Each row of the table belongs to one of 11 point defects in crystals that contain iron and shows its maximum atomic spin moment and distance to the site's neighbours, as VASP 6.6.1 calculates them with PBEsol.

```
crystal     crystal structure                                           defect  max. spin moment of an atom (μB)  mean distance to neighbours (Å)
FeSi                    P2_13                                            25% P                              0.29                             2.53
Al2Fe3Si3                 P-1                       As-doped, cell of 32 atoms                              0.23                             2.55
GeFe2O4                spinel                       Sb-doped, cell of 28 atoms                              3.56                             2.06
MnFeNi4Pd2             P4/mmm  25% Cu, +0.5% biaxial strain in the (001) plane                              3.49                             2.51
Mn3Fe4                   R-3m                                           25% Co                              1.98                             2.41
TaFe2                P6_3/mmc                                         12.5% Zn                              1.35                             2.43
Fe9Co7                  Pm-3m                       Mn-doped, cell of 32 atoms                              2.70                             2.43
MnFeNi6                 Fm-3m                       Ti-doped, cell of 32 atoms                              3.15                             2.49
AlFeCo2               Heusler                       Mn-doped, cell of 32 atoms                              2.86                             2.45
TiFe2Sn               Heusler                       Sb-doped, cell of 32 atoms                              0.02                             2.56
Fe3O4                   Fd-3m                       Zn-doped, cell of 28 atoms                              3.65                             1.94
```

The maximum atomic spin moment ranges from 0.02 μB for Sb-doped TiFe2Sn to 3.65 μB for Zn-doped Fe3O4. In most cases, a crystal with a larger maximum atomic spin moment shows a smaller distance to the site's neighbours. MnFeNi4Pd2 with 25% Cu runs against this tendency: its maximum atomic spin moment is larger than that of Mn3Fe4 with 25% Co (3.49 μB against 1.98 μB), yet its distance to the site's neighbours is larger (2.51 Å against 2.41 Å).